**Films that contain molybdenum: surface energy and mean nearest-neighbour distance**

For each of 20 films that contain molybdenum, the table gives the surface energy and mean nearest-neighbour distance as calculated with EAM in LAMMPS 22 Jul 2025.

```
crystal        crystal structure    film  surface energy (J/m²)  mean nearest-neighbour distance (Å)
AlMo3(010)                  Immm   6.6 Å                    1.7                                2.721
FeMo(010)                   Cmme   6.3 Å                    1.7                                2.545
TiNiWMo(110)               F-43m   6.6 Å                    1.9                                2.649
TiTa4Mo5(110)             P4/mmm   6.8 Å                    2.1                                2.745
Ta3Co2Mo(110)               Fmm2   4.3 Å                    2.1                                2.602
Ta2WMo2(010)                Fmmm   4.6 Å                    2.2                                2.709
NiMo2(101)                I4/mcm   5.5 Å                    2.2                                2.492
TaWMo(010)                  Fmm2   6.8 Å                    2.3                                2.737
WMo3(010)                   Cmmm   4.5 Å                    2.3                                2.689
Ta2W3Mo(010)                Cmm2   4.5 Å                    2.3                                2.714
WMo2(010)                   Fmmm  11.1 Å                    2.3                                2.716
WMo(010)                    Cmmm   9.0 Å                    2.4                                2.715
W3Mo2(010)                  Fmmm   4.5 Å                    2.4                                2.697
W3Mo(010)                   Cmmm   4.5 Å                    2.5                                2.697
W4Mo(010)                   Fmmm   8.9 Å                    2.5                                2.718
TaMo(100)                   Cmmm  11.3 Å                    2.5                                2.751
W2Mo3(100)                  C2/m   6.4 Å                    2.5                                2.676
TiMo5(100)                  P2/m   8.3 Å                    2.6                                2.665
WMo5(100)                   P2/m  10.8 Å                    2.8                                2.675
W5Mo(100)                   C2/m   4.7 Å                    3.1                                2.715
```

Judged from this table, surface energy and mean nearest-neighbour distance are not related in any obvious manner. At 2.751 Å, the mean nearest-neighbour distance of TaMo(100) is the largest in the table. The mean nearest-neighbour distance of NiMo2(101), at 2.492 Å, is the smallest.